### Calculated mean nearest-neighbour distance and density of crystals of space group R-3m

For 10 crystals of space group R-3m, the table gives the mean nearest-neighbour distance and density as we calculate them with PBE, using Quantum ESPRESSO 7.5. The formula alone gives the mean atomic mass, so this column is not a calculated result.

```
crystal,mean nearest-neighbour distance (Å),density (g/cm³),mean atomic mass (u)
NbW4,2.7621,16.8,165.7
Pb5TeS4,3.0343,7.5,129.2
Zn3In2,2.7253,6.6,85.2
CoRu,2.5880,10.6,80.0
As,2.5558,5.5,74.9
Zr2BC,2.3786,6.2,51.3
SrCaCl4,2.9377,2.7,44.9
YSc4N5,2.2874,4.6,33.9
Ti5Al2C3,2.2609,4.1,32.9
MgS2,2.2740,2.3,29.5
```

The mean nearest-neighbour distance ranges from 2.2609 Å for Ti5Al2C3 to 3.0343 Å for Pb5TeS4. The mean atomic mass tends to rise with the mean nearest-neighbour distance: where the mean nearest-neighbour distance is larger, the mean atomic mass is mostly higher too. SrCaCl4 and CoRu go against this tendency. The mean nearest-neighbour distance of SrCaCl4 is larger (2.9377 Å against 2.5880 Å), yet its mean atomic mass is lower (44.9 u against 80.0 u). Because PBE usually gives slightly larger volumes than measured, its densities are slightly too low.